Calculated minimum direct gaps (method mBJ, code VASP 6.6.1) are tabulated for 18 crystals that contain cadmium. All calculations start from structures previously relaxed with PBEsol. Unlike the other columns, the mean atomic mass does not come from the calculations but from the formula.

```
crystal,minimum direct gap (eV),mean atomic mass (u)
HgCdTe2 (P-4m2),0.8,142
Cd2HgTe2Se (Imm2),1.0,127
Cd2TeSe (R3m),1.4,108
CdSe (wurtzite),2.0,96
Cd7Se6S (Imm2),2.0,92
ZnCd2Se3 (I-4m2),2.1,88
ZnBe2Cd3Se6 (P1),2.6,75
Zn6Cd2Se3S5 (P3m1),2.3,63
CdZnS2 (Cm),3.0,60
CdZnS2 (P-4m2),3.0,60
In2Cd3GeO8 (Cm),2.3,55
Zn3CdS4 (P-43m),3.4,55
ZnCdO2 (R3m),1.7,52
ZnBe2Cd3S6 (P1),3.4,51
ZrCdO3 (R3c),4.6,50
CdF2 (fluorite),7.0,50
CdTiO3 (R-3),4.3,42
Mg3Zn2CdO6 (Cm),3.3,34
```

Mean atomic mass and minimum direct gap mostly move in opposite directions in this set. ZnBe2Cd3Se6 has a higher mean atomic mass than ZnCdO2, 75 u against 52 u, but a larger minimum direct gap, 2.6 eV against 1.7 eV. This runs against the trend. CdF2 marks the upper end of the minimum direct gap range with 7.0 eV, and HgCdTe2 the lower end with 0.8 eV. Not all of these crystals are necessarily accessible in practice. Some have so far only been computed.